The following table presents calculated values of the distance to the site's neighbours, substitution energy and change in volume per atom for 12 point defects in crystals that contain nitrogen. The calculations were performed in MACE 0.3.16 with MACE-MPA-0.

```
crystal    crystal structure                                                               defect  mean distance to neighbours (Å)  substitution energy (eV)  change in volume (%)
Ga2InN3                 P3m1                                           Ge-doped, cell of 24 atoms                             1.90                    -0.820                -2.714
Al2GaN3                   R3                                            B-doped, cell of 48 atoms                             1.67                     0.415                -2.601
InN                 wurtzite                                           Ga-doped, cell of 36 atoms                             2.01                    -0.880                -1.797
YScInN3                 Imm2                                           Hf-doped, cell of 30 atoms                             2.25                    -0.752                -1.567
MoN                 P6_3/mmc                                           Mn-doped, cell of 32 atoms                             2.09                     0.110                -1.034
AlIn3Sb3N                R3m  C-doped, +1.2% biaxial strain in the (0001) plane, cell of 32 atoms                             1.99                     1.664                 0.236
HfN                rock salt                                            C-doped, cell of 32 atoms                             2.25                     1.086                 0.264
HfTaNb2N4               P3m1                                            C-doped, cell of 32 atoms                             2.22                     1.667                 0.318
Al3P2N                  C222                                            O-doped, cell of 24 atoms                             2.06                    -1.544                 0.377
TaNbCN                   R3m                                           Sb-doped, cell of 28 atoms                             2.41                     5.042                 2.175
MgZnSi2N4               P2_1                                            S-doped, cell of 32 atoms                             2.18                     1.622                 4.209
HfTiN2                  Cmmm                                           Pb-doped, cell of 24 atoms                             2.39                     7.155                 5.008
```

The distance to the site's neighbours ranges from 1.67 Å for B-doped Al2GaN3 to 2.41 Å for Sb-doped TaNbCN. As a general tendency, rather than a rule, the crystals with a larger change in volume per atom are also those with a larger distance to the site's neighbours. O-doped Al3P2N departs from this tendency: its change in volume per atom is larger than that of Hf-doped YScInN3 (0.377 % against -1.567 %), yet its distance to the site's neighbours is smaller (2.06 Å against 2.25 Å). Separating the 3 crystals that contain aluminium from the remainder gives mean values of the distance to the site's neighbours of 1.91 Å and 2.19 Å, respectively. Each defect is taken to be neutral, and its energy is calculated for the exchange of atoms with the pure elements.